For 6 crystals of space group P4mm that contain rhodium, I calculated the density of states near the Fermi level, elastic constant C44, Poisson's ratio and elastic constant C12 with r2SCAN in the unnamed code. The results are in the table below.

```
crystal,DOS within 0.2 eV of the Fermi level (states/eV per atom),C44 (GPa),Poisson's ratio,C12 (GPa)
PtRhRu2,1.060,183.1,0.26,113.7
PtRhIr2,1.015,179.7,0.28,158.1
TiTaAlRh,0.624,110.2,0.28,78.4
Cu2PtRh,1.123,115.4,0.34,141.3
Al3NiPtRh,0.346,114.4,0.34,157.7
PtRhMo2,0.603,91.5,0.34,98.0
```

Of the crystals in the table, Cu2PtRh has the highest density of states near the Fermi level, at 1.123 states/eV per atom, and Al3NiPtRh has the lowest density of states near the Fermi level, at 0.346 states/eV per atom. There is a general tendency for the elastic constant C44 to be higher where the density of states near the Fermi level is higher. For TiTaAlRh and Al3NiPtRh the tendency is reversed. The density of states near the Fermi level is 0.624 states/eV per atom for TiTaAlRh and 0.346 states/eV per atom for Al3NiPtRh, while the elastic constant C44 is 110.2 GPa and 114.4 GPa, so that the elastic constant C44 of TiTaAlRh is lower despite its higher density of states near the Fermi level.